Work function, density of states near the Fermi level, mean nearest-neighbour distance and net spin moment per atom of films that contain platinum

Each of the 8 films that contain platinum in the table was calculated with PBE in VASP, and the table gives the resulting work function, density of states near the Fermi level, mean nearest-neighbour distance and net spin moment per atom.

```
crystal         crystal structure                     film  work function (eV)  DOS within 0.2 eV of the Fermi level (states/eV per atom)  mean nearest-neighbour distance (Å)  net moment per atom (μB)
MnFeCoPt(110)                P4mm                    4.1 Å                 4.7                                                       0.60                               2.4409                       2.3
NiCu3Pt(001)                    –  13 Å, Ni at the surface                 4.2                                                       1.00                               2.5149                       0.1
Fe3Ni3Pt2(111)                  –   9 Å, Ni at the surface                 4.9                                                       1.00                               2.5242                       1.5
FeNiPt(11-20)                P3m1                    5.3 Å                 4.7                                                       1.15                               2.4502                       1.3
CoNiPt(100)                  Imm2                    4.0 Å                 4.7                                                       1.31                               2.4391                       1.1
CoNi3Pt2(100)                C2/m                   12.8 Å                 5.2                                                       1.39                               2.5377                       0.8
CoPt(10-10)                  R-3m                    3.9 Å                 5.1                                                       1.40                               2.4880                       1.2
NiPt(110)                       –   8 Å, Pt at the surface                 5.2                                                       1.65                               2.5928                       0.5
```

There is a general tendency for a larger work function to go with a higher density of states near the Fermi level. A departure from this pattern is seen for Fe3Ni3Pt2(111) and CoNiPt(100). Their work functions are 4.9 eV and 4.7 eV, so Fe3Ni3Pt2(111) has the larger work function, but the densities of states near the Fermi level are 1.00 states/eV per atom and 1.31 states/eV per atom, so the density of states near the Fermi level of Fe3Ni3Pt2(111) is lower.